The following table contains calculated values of the surface energy and mean nearest-neighbour distance for 19 films with (010) faces. The calculations were carried out in SevenNet with SevenNet-l3i5.

```
crystal	crystal structure	film	surface energy (J/m²)	mean nearest-neighbour distance (Å)
VPt2(010)	Immm	7.6 Å	2.0	2.643
W3Si5Ge(010)	Fmm2	13.8 Å	1.7	2.566
WMoSi4(010)	P2_1/m	6.8 Å	1.6	2.540
Al6CoNi3Ru2(010)	Cmmm	12.5 Å	1.7	2.480
Ag2GeTeS2(010)	Imm2	17.8 Å	0.2	2.414
OsSe2(010)	Pnnm	6.0 Å	0.8	2.398
CaZrCo4Si4(010)	C2/m	5.7 Å	1.8	2.341
WP2(010)	Cmc2_1	5.6 Å	0.6	2.316
FeCo(010)	Cmmm	4.0 Å	2.4	2.269
Sc2BiN3(010)	Immm	7.2 Å	0.5	2.259
ScInN2(010)	C2/m	6.5 Å	1.6	2.136
ZrTiN2(010)	C2/m	9.3 Å	2.1	2.107
Na2HfZnO4(010)	C2/m	7.8 Å	1.4	2.095
CoNiB(010)	Ima2	9.8 Å	3.1	2.072
HfSnO4(010)	P2_1/c	9.6 Å	1.2	2.033
Mg2SnO4(010)	Pbam	14.7 Å	0.9	2.013
TiO2(010)	Pbcn	11.0 Å	0.8	1.849
AlInO3(010)	Cc	6.1 Å	1.2	1.797
SiGeN2O(010)	Cc	5.6 Å	1.8	1.677
```

No consistent connection is found between the surface energy and the mean nearest-neighbour distance of the crystals listed. A mean surface energy of 2.2 J/m² is found for the 4 crystals that contain cobalt, compared with 1.2 J/m² for the rest.